Below are volume per atom and density of 8 crystals of space group Pmmm that contain hydrogen. We calculated them with VASP at the PBE level. The mean atomic mass follows directly from each formula.

```
crystal  volume per atom (Å³)  density (g/cm³)  mean atomic mass (u)
Na3H                    28.96             1.00                  17.5
TiH5                     9.50             1.54                   8.8
Al3H2                   12.96             2.13                  16.6
Na4HF3                  13.22             2.35                  18.7
InH3                    15.94             3.07                  29.5
CaInH                   26.96             3.20                  52.0
Zr2H3                   14.69             4.19                  37.1
TaSiH4                   7.68             7.68                  35.5
```

Crystals with a higher density mostly have a higher mean atomic mass as well. The tendency does not hold for TaSiH4 compared with CaInH. TaSiH4 has the higher density, 7.68 g/cm³ against 3.20 g/cm³. Its mean atomic mass of 35.5 u is still lower than the 52.0 u of CaInH. Density is the mean atomic mass divided by the volume per atom. For CaInH, the mean atomic mass is larger than for TaSiH4. But the volume per atom is also larger: 26.96 Å³ against 7.68 Å³. That difference in volume is why CaInH ends up less dense. The highest density in the table belongs to TaSiH4, at 7.68 g/cm³. The lowest belongs to Na3H, at 1.00 g/cm³.

PBE usually gives volumes slightly larger than measured. Densities therefore come out slightly too low.